Lattice parameter c and volume per atom of crystals of space group Cmc2_1 that contain sulfur

For 15 crystals of space group Cmc2_1 that contain sulfur, the lattice parameter c and volume per atom were computed at the PBEsol level with the unnamed plane-wave code. The table gives the results.

| crystal | c (Å) | volume per atom (Å³) |
|---|---|---|
| CdHg2Se2S | 6.97 | 27.399 |
| K2SeS2 | 7.30 | 26.532 |
| CdHg2SeS2 | 6.87 | 26.245 |
| MgCd2Se2S | 6.84 | 26.184 |
| K2S3 | 7.29 | 26.099 |
| Mg2CdSeS2 | 6.65 | 24.324 |
| MgCd2S3 | 6.63 | 23.959 |
| MgZn2Se2S | 6.54 | 22.459 |
| Zn2CdSeS2 | 6.43 | 21.854 |
| MgZn2S3 | 6.26 | 20.274 |
| Cu2GeSe2S | 6.31 | 20.001 |
| Ag5PS4 | 8.91 | 19.421 |
| MnS | 6.32 | 19.311 |
| CuPtAsS2 | 5.83 | 17.138 |
| Cu2SiS3 | 6.01 | 17.056 |

As the volume per atom grows, the lattice parameter c tends to grow with it, though not in every case. Compare Mg2CdSeS2 and Ag5PS4: the volume per atom is 24.324 Å³ for Mg2CdSeS2 and 19.421 Å³ for Ag5PS4, while the lattice parameter c is 6.65 Å and 8.91 Å. Against the tendency, the lattice parameter c of Mg2CdSeS2 is smaller. Among the 3 crystals that contain copper, the volume per atom averages 18.065 Å³. Outside this group the average is 23.672 Å³.